We compute the defect formation energy, maximum shift of a host atom and outward shift of the neighbours of 17 tungsten vacancies with SevenNet-l3i5, using SevenNet 0.13.0, and collect the results in the table below.

| crystal | crystal structure | defect | defect formation energy (eV) | max. shift of a host atom (Å) | mean outward shift of neighbours (Å) |
|---|---|---|---|---|---|
| CrW2MoN4 | Cm | W vacancy (site 2 of 2), cell of 23 atoms | −0.3 | 0.73 | 0.1 |
| WTe2 | – | W vacancy, sheet, cell of 35 atoms | 0.4 | 0.25 | 0.0 |
| NbW2C2N | P3m1 | W vacancy (next to 3 C and 3 N), cell of 23 atoms | 2.8 | 0.22 | 0.1 |
| AlW2N | P6_3/mmc | W vacancy, cell of 31 atoms | −0.6 | 0.20 | 0.1 |
| Ta4Ru3W | I4/mmm | W vacancy, cell of 31 atoms | 1.4 | 0.19 | 0.0 |
| NbWCN | Pmm2 | W vacancy, cell of 31 atoms | 2.5 | 0.17 | 0.1 |
| W2MoN3 | R32 | W vacancy, cell of 23 atoms | −0.6 | 0.15 | 0.0 |
| TaWSe4 | – | W vacancy, sheet, cell of 35 atoms | 2.2 | 0.14 | 0.0 |
| Zr2W2C3 | R3m | W vacancy (site 1 of 2), cell of 27 atoms | 3.8 | 0.13 | 0.1 |
| WN | wurtzite | W vacancy, cell of 35 atoms | 1.5 | 0.13 | 0.0 |
| W2Si3Ge | Pm | W vacancy (next to 1 Ge and 9 Si), cell of 23 atoms | 2.9 | 0.11 | 0.0 |
| W2B | I4/mcm | W vacancy, cell of 23 atoms | 1.8 | 0.10 | 0.0 |
| TaW2 | Fmmm | W vacancy, −1.2% biaxial strain in the (001) plane, cell of 35 atoms | 2.8 | 0.09 | 0.0 |
| W2MoSi6 | C222 | W vacancy, cell of 35 atoms | 2.0 | 0.08 | 0.0 |
| WSi2 | I4/mmm | W vacancy, cell of 26 atoms | 2.9 | 0.05 | 0.0 |
| TaW3Si7Ge | Cm | W vacancy (site 2 of 3), cell of 35 atoms | 3.0 | 0.05 | 0.0 |
| WS2 | – | W vacancy, sheet, cell of 35 atoms | 4.1 | 0.05 | 0.0 |

A larger maximum shift of a host atom mostly goes with a lower defect formation energy in this set. The trend does not hold for the W vacancy in NbW2C2N and the W vacancy in WN. Although the maximum shift of a host atom of the W vacancy in NbW2C2N is larger (0.22 Å against 0.13 Å), its defect formation energy is higher (2.8 eV against 1.5 eV). We split the table into the 3 crystals that contain molybdenum and the others. Their mean defect formation energy is 0.4 eV and 2.2 eV, respectively.

We consider only neutral defects, and their energies use the pure elements as reference for added or removed atoms.